### Calculated formation energy, density and mean nearest-neighbour distance of crystals of space group P4/mmm that contain tungsten

The table collects the calculated formation energy, density and mean nearest-neighbour distance of 8 crystals of space group P4/mmm that contain tungsten, obtained with PBEsol as implemented in CP2K 2026.2. The column of mean atomic masses is given by the formula of each crystal rather than by the calculations.

\begin{tabular}{lrrrr}
\hline
crystal & formation energy (eV/atom) & density (g/cm³) & mean nearest-neighbour distance (Å) & mean atomic mass (u) \\
\hline
AlW & 0.1266 & 11.48 & 2.69 & 105.41 \\
AlCu2W & 0.0439 & 10.71 & 2.56 & 84.48 \\
ReW3 & 0.0386 & 19.92 & 2.71 & 184.43 \\
NbWMo2 & -0.0929 & 12.13 & 2.75 & 117.16 \\
HfNbW2Mo4 & -0.1068 & 13.18 & 2.75 & 127.86 \\
NiWSi2 & -0.1590 & 9.80 & 2.55 & 74.68 \\
AlRh2W & -0.5702 & 12.46 & 2.62 & 104.16 \\
WMoO6 & -2.0711 & 5.70 & 1.90 & 46.97 \\
\hline
\end{tabular}

Despite almost equal mean nearest-neighbour distances, 2.69 Å for AlW and 2.71 Å for ReW3, the two differ markedly in mean atomic mass: 105.41 u against 184.43 u. In most cases, the mean atomic mass is higher where the mean nearest-neighbour distance is larger. An exception to this tendency is provided by NbWMo2 and ReW3: NbWMo2 has the larger mean nearest-neighbour distance of the two (2.75 Å against 2.71 Å), yet its mean atomic mass (117.16 u) is lower than that of ReW3 (184.43 u).